## Sheets that contain tellurium: minimum direct gap and ionisation energy

Below are calculated minimum direct gap and ionisation energy for 16 sheets that contain tellurium. The values come from PBEsol+D3(BJ) calculations run in GPAW 26.7.0. The crystal structures had been relaxed beforehand with PBE+D3(BJ).

```
crystal               form  minimum direct gap (eV)  ionisation energy (eV)
GaTeCl            2 layers                     2.26                   6.301
TeO2              2 layers                     2.21                   5.512
Ga3Te2Se      single layer                     1.57                   5.153
Bi2Te3        single layer                     1.29                   5.244
Bi3SbTe6      single layer                     1.12                   5.249
Bi4Sb2Te9     single layer                     1.12                   5.023
Sb2Te3        single layer                     1.00                   4.790
InTe              2 layers                     0.99                   5.034
GaTe              4 layers                     0.87                   4.402
Bi2TeSe2          3 layers                     0.62                   5.283
Bi2Sb4Te3Se6      2 layers                     0.53                   5.079
InCuTe2           2 layers                     0.44                   4.286
BiSb3Te6          2 layers                     0.42                   4.797
BiSb3Te5Se        2 layers                     0.42                   4.671
BiSbTe3           3 layers                     0.36                   4.649
Sb2Te2Se          3 layers                     0.23                   4.732
```

Crystals with a higher ionisation energy tend to have a larger minimum direct gap as well. Bi2TeSe2 has a higher ionisation energy than Bi4Sb2Te9, 5.283 eV against 5.023 eV, but a smaller minimum direct gap, 0.62 eV against 1.12 eV. This runs against the trend.